For 6 crystals that contain oxygen, the mean nearest-neighbour distance and lattice thermal conductivity at 300 K were computed at the PET-MAD-S 1.6 level with UPET. The results are collected in the table. The mean atomic mass is not a result of the calculations but follows directly from the formula.

| crystal | structure | mean nearest-neighbour distance (Å) | lattice thermal conductivity at 300 K (W/(m K)) | mean atomic mass (u) |
|---|---|---|---|---|
| LaOF | R-3m | 2.465 | 7.01 | 58.0 |
| Zn8SO7 | P3m1 | 1.994 | 19.78 | 41.7 |
| BaTiO3 | P2_1/m | 1.973 | 2.35 | 46.6 |
| ZnAlNO | Pmc2_1 | 1.865 | 28.09 | 30.6 |
| MgSO4 | Cmcm | 1.564 | 5.47 | 20.1 |
| InBO3 | R-3c | 1.535 | 15.64 | 34.7 |

Of all entries, the mean nearest-neighbour distance is largest for LaOF (2.465 Å) and smallest for InBO3 (1.535 Å). The mean nearest-neighbour distance is mostly larger where the mean atomic mass is higher. Against this trend, the mean nearest-neighbour distance of BaTiO3 (1.973 Å) is smaller than that of Zn8SO7 (1.994 Å), even though the mean atomic mass of BaTiO3 (46.6 u) is higher than that of Zn8SO7 (41.7 u).